Computed electron affinity, minimum direct gap and mean nearest-neighbour distance of films that contain cadmium

Listed are 14 films that contain cadmium with their electron affinity, minimum direct gap and mean nearest-neighbour distance, all calculated with PBE as implemented in VASP.

```
crystal           crystal structure                     film  electron affinity (eV)  minimum direct gap (eV)  mean nearest-neighbour distance (Å)
ZnCdO2(010)                  Pmc2_1                    6.1 Å                    4.89                      0.9                                1.996
Zn2CdS3(100)                 Cmc2_1                    5.9 Å                    3.82                      2.6                                2.328
Zn4CdSeS4(11-20)                R3m                    7.9 Å                    3.90                      2.0                                2.340
MgCdS2(11-20)                  R-3m                    7.6 Å                    4.35                      0.9                                2.493
CdS(10-10)                 wurtzite                   10.9 Å                    4.50                      1.5                                2.509
ZnCd2Te2S(010)                   Cm                    8.8 Å                    3.94                      1.6                                2.510
CdSe(110)               zinc blende                    4.4 Å                    3.89                      1.9                                2.603
ZnCdTe2(11-20)                  R3m                    4.5 Å                    3.34                      2.1                                2.653
Cd5TeSe4(100)                 I-4m2                    6.7 Å                    4.17                      1.2                                2.660
CdPb3S4(11-20)                 R-3m                    8.3 Å                    3.24                      1.7                                2.677
BaCdSbF(100)                 P4/nmm                    4.6 Å                    3.02                      0.7                                2.688
SrCd2P2(0001)                     –  15 Å, Cd at the surface                    3.49                      0.7                                2.728
ZnCd2Te3(11-20)                P3m1                    9.2 Å                    3.85                      1.5                                2.729
BaCd2P2(10-11)                P-3m1                   10.3 Å                    2.73                      1.0                                2.757
```

In general, the mean nearest-neighbour distance is smaller where the electron affinity is larger. Compare Cd5TeSe4(100) with Zn2CdS3(100): the electron affinity is 4.17 eV against 3.82 eV, while the mean nearest-neighbour distance is 2.660 Å against 2.328 Å, so the mean nearest-neighbour distance of Cd5TeSe4(100) is larger despite its larger electron affinity.